Band gap, density and volume per atom of crystals of three elements

The table lists the band gap, density and volume per atom of 13 crystals of three elements, calculated with AM05 in SIESTA 5.4.2. Mean atomic masses were determined from the formulas and are not computed results.

```
crystal,structure,band gap (eV),density (g/cm³),mean atomic mass (u),volume per atom (Å³)
Ni4Te3Se,P-3m1,0.0,8.4,87.07,17.27
Ba2PCl,R-3m,1.5,4.0,85.27,35.17
CuAuO2,R-3m,0.0,8.6,73.13,14.19
Ca4IBr7,Cm,4.0,3.4,70.55,34.17
HfSnO4,Pnc2,2.8,8.2,60.20,12.14
AlIn2P3,Imm2,1.4,4.0,58.26,23.95
Ga2InP3,Imm2,1.3,4.3,57.86,22.15
K2HI,P4/mmm,3.0,2.2,51.53,38.67
Zn2SO,P4/mmm,0.0,5.8,44.70,12.86
Ga3PN2,P6_3mc,0.0,5.2,44.69,14.22
Li2Se3C,P6_3/mcm,0.0,3.8,43.80,19.06
ZrTi4N5,Immm,0.0,5.9,35.27,9.87
Na2SeO4,Cmcm,2.9,3.1,26.99,14.57
```

- For the majority of entries, a higher density is accompanied by a smaller volume per atom.
- Ba2PCl and Na2SeO4 depart from this tendency. Ba2PCl has the higher density (4.0 g/cm³ against 3.1 g/cm³), yet its volume per atom (35.17 Å³) is larger than that of Na2SeO4 (14.57 Å³).
- The greater density of Ba2PCl relative to Na2SeO4, despite its larger volume per atom, follows entirely from its mean atomic mass, 85.27 u compared with 26.99 u.
- A similar departure occurs for Ni4Te3Se and Zn2SO. Although Ni4Te3Se has the higher density (8.4 g/cm³, compared with 5.8 g/cm³ for Zn2SO), the volume per atom of Ni4Te3Se is larger, at 17.27 Å³ against 12.86 Å³.
- Ni4Te3Se has more volume per atom than Zn2SO and is nonetheless denser. The explanation is its higher mean atomic mass, 87.07 u against 44.70 u, since density is the mean atomic mass over the volume per atom.
- With 8.6 g/cm³, CuAuO2 shows the highest density of the crystals listed, whereas K2HI shows the lowest density, 2.2 g/cm³.
- The 4 crystals that contain oxygen have a mean density of 6.4 g/cm³, the others one of 4.6 g/cm³.

Band gaps from AM05 are as a rule smaller than the measured values.